Crystals of the Cu3Au type: Fermi velocity and Young's modulus

This screening covers 10 crystals of the Cu3Au type. For each crystal, the Fermi velocity and Young's modulus were computed at the LDA level using VASP 6.6.1.

```
crystal	mean Fermi velocity (×10⁵ m/s)	Young's modulus (GPa)
YAl3	8.1	161
YSn3	7.2	62
NbZn3	5.6	216
HfZn3	4.9	141
ZnPt3	4.6	231
InPt3	4.0	215
Fe3Au	3.1	216
Pt3Pb	3.0	150
Ti3Hg	2.3	148
Pd3Pb	2.2	155
```

The Fermi velocity of YAl3 is the highest in this set, at 8.1 ×10⁵ m/s. At the other end, Pd3Pb has a Fermi velocity of 2.2 ×10⁵ m/s. Knowing the Fermi velocity of a crystal in this table does not help predict its Young's modulus.